# Shear modulus and bulk modulus of crystals that contain carbon

The table below lists the shear modulus and bulk modulus of 11 crystals that contain carbon, all calculated with MACE-MPA-0 in MACE 0.3.16.

\begin{tabular}{lrrr}
\hline
crystal & structure & shear modulus (GPa) & bulk modulus (GPa) \\
\hline
Hf2NbC2N & P3m1 & 174.20 & 279.2 \\
Si3GeC4 & Pm-3m & 161.79 & 177.3 \\
Ti3V3Al2C4 & P3m1 & 127.38 & 198.9 \\
TaNb4VC2N4 & Cm & 122.22 & 336.9 \\
HfCr5CN5 & P3m1 & 120.64 & 251.7 \\
Co6PtRuC2 & P4/mmm & 107.18 & 235.8 \\
TaNbC2 & Ama2 & 86.18 & 314.7 \\
Al2CO & R3m & 79.55 & 150.5 \\
Zr2RuC & P6\_3/mmc & 57.21 & 147.7 \\
TaSi3Ge2C2 & Cm & 45.49 & 109.5 \\
Si4Ge2SnC & Cm & 34.46 & 74.8 \\
\hline
\end{tabular}

Of all the crystals in the table, TaNb4VC2N4 has the highest bulk modulus, 336.9 GPa, and Si4Ge2SnC the lowest, 74.8 GPa. Crystals with a higher shear modulus mostly have a higher bulk modulus as well. Si3GeC4 and TaNbC2 go against the tendency. Although the shear modulus of Si3GeC4 is higher (161.79 GPa versus 86.18 GPa), its bulk modulus is lower than that of TaNbC2 (177.3 GPa versus 314.7 GPa).